Crystals of space group I-42m that contain sulfur: lattice parameter a, density and band gap

For 18 crystals of space group I-42m that contain sulfur, the lattice parameter a, density and band gap were obtained from r2SCAN calculations carried out with GPAW, and the results are collected in the following table.

| crystal | a (Å) | density (g/cm³) | band gap (eV) |
|---|---|---|---|
| Li3PS4 | 5.59 | 1.90 | 3.24 |
| Na2SrSiS4 | 7.10 | 2.56 | 3.56 |
| K2CdSiS4 | 5.56 | 2.58 | 1.90 |
| Li2CdSiS4 | 5.48 | 2.85 | 3.05 |
| Be2GaCuS4 | 5.09 | 3.50 | 2.45 |
| ZnGa2S4 | 5.20 | 3.79 | 2.45 |
| KAg2PS4 | 6.64 | 3.79 | 1.54 |
| AlCd2AgS4 | 5.82 | 4.35 | 1.78 |
| ZnCu2GeS4 | 5.28 | 4.39 | 0.75 |
| Zn2InCuS4 | 5.45 | 4.47 | 1.21 |
| Cu2ZnSnS4 | 5.40 | 4.60 | 0.35 |
| Cu3SbS4 | 5.38 | 4.70 | 0.00 |
| CdCu2SnS4 | 5.59 | 4.75 | 0.31 |
| GaInAg2S4 | 5.50 | 4.76 | 0.84 |
| ZnAg2SnS4 | 5.47 | 4.79 | 0.68 |
| TiCu2HgS4 | 5.51 | 5.15 | 0.50 |
| GaAg2BiS4 | 5.84 | 5.22 | 0.83 |
| ZnAg2PbS4 | 5.58 | 5.41 | 0.00 |

Those 3 crystals in the table that contain silicon average 2.84 eV in band gap, while the others average 1.13 eV. As a rule, those crystals whose band gap is larger have a density that is lower. Not every pair follows the trend. GaAg2BiS4, whose band gap is larger than that of Cu3SbS4 (0.83 eV versus 0.00 eV), has a density of 5.22 g/cm³, which is higher than the 4.70 g/cm³ found for Cu3SbS4. The same irregularity appears in the comparison of GaInAg2S4 with Cu2ZnSnS4, where GaInAg2S4 combines the larger band gap (0.84 eV, against 0.35 eV) with a density that is higher (4.76 g/cm³, against 4.60 g/cm³).